Comparing crystals of space group R3m that contain sulfur by band gap and effective hole mass

Using PBEsol in SIESTA 5.4.2, we calculated the band gap and effective hole mass of 9 crystals of space group R3m that contain sulfur, and the results are collected in the table below. Mean atomic masses come straight from the formulae rather than from the calculations.

```
crystal      band gap (eV)  mean atomic mass (u)  hole mass (mₑ)
ScCdPS               1.900                    55            1.67
MgZn4SeS4            1.740                    49            0.42
Zn5Se2S3             1.562                    58            0.36
VTl3SeS3             1.518                   105            0.78
Zn3Cd2Se2S3          1.326                    68            0.30
Cd7Se2S5             0.722                    79            0.32
ZnCd3Se2S2           0.706                    78            0.25
Zn4PbSeS4            0.617                    68            0.48
Zn4TeSeS2            0.312                    67            0.24
```

As a loose trend, the band gap is larger in those crystals whose effective hole mass is larger. The comparison of Zn4PbSeS4 with Zn3Cd2Se2S3 goes against the trend. With 0.48 mₑ to 0.30 mₑ, Zn4PbSeS4 has the larger effective hole mass, but with 0.617 eV to 1.326 eV, its band gap is the smaller of the two.